LAMMPS 22 Jul 2025 was used to compute the maximum zone-centre phonon frequency without LO shift and mean nearest-neighbour distance of 6 crystals that contain nickel with MEAM. The table collects the results. The mean atomic mass is not a calculated result. It follows directly from each formula.

```json
[
  {"crystal": "Fe3Ni5", "structure": "Pmm2", "max. phonon at Γ, no LO shift (cm⁻¹)": 299.33, "mean atomic mass (u)": 58, "mean nearest-neighbour distance (Å)": 2.494},
  {"crystal": "Fe2Co2Ni", "structure": "R3m", "max. phonon at Γ, no LO shift (cm⁻¹)": 284.17, "mean atomic mass (u)": 58, "mean nearest-neighbour distance (Å)": 2.500},
  {"crystal": "FeCoNi6", "structure": "R-3m", "max. phonon at Γ, no LO shift (cm⁻¹)": 302.06, "mean atomic mass (u)": 58, "mean nearest-neighbour distance (Å)": 2.414},
  {"crystal": "NiPd", "structure": "CsCl type", "max. phonon at Γ, no LO shift (cm⁻¹)": 273.76, "mean atomic mass (u)": 83, "mean nearest-neighbour distance (Å)": 2.571},
  {"crystal": "Ni3Pt", "structure": "Cu3Au type", "max. phonon at Γ, no LO shift (cm⁻¹)": 277.14, "mean atomic mass (u)": 93, "mean nearest-neighbour distance (Å)": 2.567},
  {"crystal": "Ni3Pt5", "structure": "Cmm2", "max. phonon at Γ, no LO shift (cm⁻¹)": 227.67, "mean atomic mass (u)": 144, "mean nearest-neighbour distance (Å)": 2.616}
]
```

At the top for mean nearest-neighbour distance stands Ni3Pt5, with 2.616 Å. At the bottom stands FeCoNi6, with 2.414 Å. The order by maximum zone-centre phonon frequency without LO shift is the reverse of the order by mean nearest-neighbour distance for every crystal in the table.